**Computed volume per atom, elastic constant C33 and elastic constant C44 of selected crystals of space group P3m1 that contain nitrogen**

This table covers 10 crystals of space group P3m1 that contain nitrogen. For each of them it gives the volume per atom, elastic constant C33 and elastic constant C44. The values come from MACE-MPA-0 calculations run in MACE.

```json
[
  {"crystal": "Ti4W3MoC4N4", "volume per atom (Å³)": 10.12, "C33 (GPa)": 520.78, "C44 (GPa)": 21.88},
  {"crystal": "CrWMoN3", "volume per atom (Å³)": 9.55, "C33 (GPa)": 741.90, "C44 (GPa)": 150.55},
  {"crystal": "TaMo7N8", "volume per atom (Å³)": 10.13, "C33 (GPa)": 776.50, "C44 (GPa)": 169.72},
  {"crystal": "TaAlN2", "volume per atom (Å³)": 11.80, "C33 (GPa)": 308.91, "C44 (GPa)": 62.84},
  {"crystal": "TaW2CN2", "volume per atom (Å³)": 10.42, "C33 (GPa)": 547.38, "C44 (GPa)": 82.04},
  {"crystal": "VWN2", "volume per atom (Å³)": 10.85, "C33 (GPa)": 228.19, "C44 (GPa)": 15.76},
  {"crystal": "Ta3CrMo2N6", "volume per atom (Å³)": 10.26, "C33 (GPa)": 671.26, "C44 (GPa)": 136.32},
  {"crystal": "GaInBN3", "volume per atom (Å³)": 10.92, "C33 (GPa)": 389.11, "C44 (GPa)": 35.92},
  {"crystal": "InBN2", "volume per atom (Å³)": 10.62, "C33 (GPa)": 472.69, "C44 (GPa)": 71.82},
  {"crystal": "ZrHfTiN3", "volume per atom (Å³)": 11.21, "C33 (GPa)": 417.51, "C44 (GPa)": 148.70}
]
```

No crystal in the table exceeds the volume per atom of TaAlN2, which is 11.80 Å³. None falls below that of CrWMoN3, which is 9.55 Å³. Crystals with a higher elastic constant C33 mostly have a smaller volume per atom. Ta3CrMo2N6 does not fit this pattern when set beside Ti4W3MoC4N4. Its elastic constant C33 is higher, 671.26 GPa against 520.78 GPa. Its volume per atom is larger, 10.26 Å³ against 10.12 Å³. Split the table into the 4 crystals that contain molybdenum and the others. The mean volume per atom is 10.02 Å³ in the first group. It is 10.97 Å³ in the second.